### Linear thermal expansion coefficient at 300 K, longitudinal speed of sound and elastic constant C44 results for crystals that contain platinum

The table below lists the linear thermal expansion coefficient at 300 K, longitudinal speed of sound and elastic constant C44 of 16 crystals that contain platinum, calculated with PBEsol in VASP 6.6.1.

| crystal | structure | linear thermal expansion at 300 K (×10⁻⁶/K) | longitudinal speed of sound (km/s) | C44 (GPa) |
|---|---|---|---|---|
| Al2Pt | antifluorite | 8.17 | 4.925 | 47 |
| AuPt3 | Cu3Au type | 9.15 | 4.040 | 82 |
| Al3Pt | P-6m2 | 14.96 | 4.565 | 31 |
| Pt3Sn | Cu3Au type | 11.56 | 4.225 | 79 |
| Pt3Ru | Cu3Au type | 7.91 | 4.880 | 151 |
| Pt3Pb | Cu3Au type | 12.42 | 3.747 | 64 |
| Al2CuPt | P-6m2 | 14.05 | 4.870 | 62 |
| AgPt | P-3m1 | 11.48 | 4.144 | 37 |
| Ti2PtW | P4/mmm | 7.37 | 5.072 | 85 |
| PtRu2 | CdI2 type | 6.95 | 5.874 | 141 |
| PtSb2 | Pa-3 | 7.99 | 4.341 | 49 |
| LiPt2 | cubic Laves | 8.70 | 4.437 | 106 |
| PtP2 | Pa-3 | 4.95 | 6.272 | 100 |
| BaPt2 | cubic Laves | 11.23 | 3.659 | 55 |
| V3Pt | Pm-3n | 6.95 | 5.966 | 86 |
| CdPtF6 | R-3 | 16.00 | 2.831 | 29 |

The upper end of the elastic constant C44 range was 151 GPa, for Pt3Ru. The lower end was 29 GPa, for CdPtF6. As a rule, where the linear thermal expansion coefficient at 300 K was larger, the elastic constant C44 was lower. The trend did not hold for Pt3Sn compared with Al2Pt. Although Pt3Sn had the larger linear thermal expansion coefficient at 300 K (11.56 ×10⁻⁶/K versus 8.17 ×10⁻⁶/K), its elastic constant C44 (79 GPa) was higher than that of Al2Pt (47 GPa). The 3 crystals that contain aluminium had a mean elastic constant C44 of 47 GPa, the others one of 82 GPa.